## Point defects in crystals that contain antimony and their distance to the site's neighbours and change in volume per atom

The table lists the distance to the site's neighbours and change in volume per atom of 9 point defects in crystals that contain antimony, as calculated with PBEsol in GPAW.

```
crystal    crystal structure                                                                defect  mean distance to neighbours (Å)  change in volume (%)
In4Sb3N                P-4m2                                                                25% Cd                             2.34                  −1.7
In3SbAs2                  Cm                                            Si-doped, cell of 24 atoms                             2.49                  −1.4
In3Sb2As                P3m1                                            Mg-doped, cell of 24 atoms                             2.71                  −0.7
LiSbS2                  C2/c                       25% Sn, +0.5% biaxial strain in the (100) plane                             2.71                  −0.6
Ga2SbAs                P-4m2                                                                25% Sn                             2.58                  −0.1
AlIn2SbP2               P3m1                                            Sn-doped, cell of 36 atoms                             2.60                   0.7
Hf6NiSb2               P-62m                                                                25% Bi                             2.99                   1.0
GaAlSb2                  R3m  Pb-doped, +2.4% biaxial strain in the (0001) plane, cell of 28 atoms                             2.94                   1.1
In4Ag3Sb                  Pm                                                              16.7% Pb                             3.13                   5.1
```

The largest distance to the site's neighbours in the table is found for In4Ag3Sb with 16.7% Pb (3.13 Å), the smallest for In4Sb3N with 25% Cd (2.34 Å). In most cases, the distance to the site's neighbours is larger where the change in volume per atom is larger. The tendency is not followed by Ga2SbAs with 25% Sn and Mg-doped In3Sb2As. Although the change in volume per atom of Ga2SbAs with 25% Sn is larger (−0.1 % against −0.7 %), its distance to the site's neighbours is smaller than that of Mg-doped In3Sb2As (2.58 Å against 2.71 Å).